Crystals that contain aluminium: formation energy and volume per atom

We calculated the formation energy and volume per atom of 12 crystals that contain aluminium with SevenNet-0, using SevenNet. The results are collected in the table. The column for mean atomic mass came from the formula alone, not from the calculations.

| crystal | structure | mean atomic mass (u) | formation energy (eV/atom) | volume per atom (Å³) |
|---|---|---|---|---|
| TiAl3O6 | R3 | 22 | -2.9460 | 9.3 |
| ZnAl4CdO8 | Amm2 | 30 | -2.4339 | 9.4 |
| MgAl2N2F2 | F-43m | 21 | -1.7324 | 11.5 |
| LuAlIn2O6 | P4/mmm | 53 | -1.7215 | 13.0 |
| AlGaSe3 | C2/m | 67 | -0.6562 | 23.1 |
| Al2Ru | P4/mmm | 52 | -0.5681 | 16.7 |
| ScAl2 | cubic Laves | 33 | -0.5173 | 18.2 |
| MnAl3Ni4 | Im-3m | 46 | -0.4892 | 12.1 |
| Al3Ga2As5 | R3m | 60 | -0.4393 | 23.6 |
| AlGa3SbAs3 | Pm | 73 | -0.3214 | 25.1 |
| AlCu3 | Pmmm | 54 | -0.1626 | 12.5 |
| Al2Cu2Au3Sn2 | P3m1 | 112 | -0.1496 | 18.8 |

On the whole, the formation energy tended to be higher where the mean atomic mass was higher. An exception to this was found in LuAlIn2O6 compared with ScAl2: 53 u against 33 u for the mean atomic mass, which is higher for LuAlIn2O6, but -1.7215 eV/atom against -0.5173 eV/atom for the formation energy, which is lower for LuAlIn2O6. Al2Cu2Au3Sn2 came out with the highest formation energy, -0.1496 eV/atom, while TiAl3O6 had the lowest formation energy, -2.9460 eV/atom.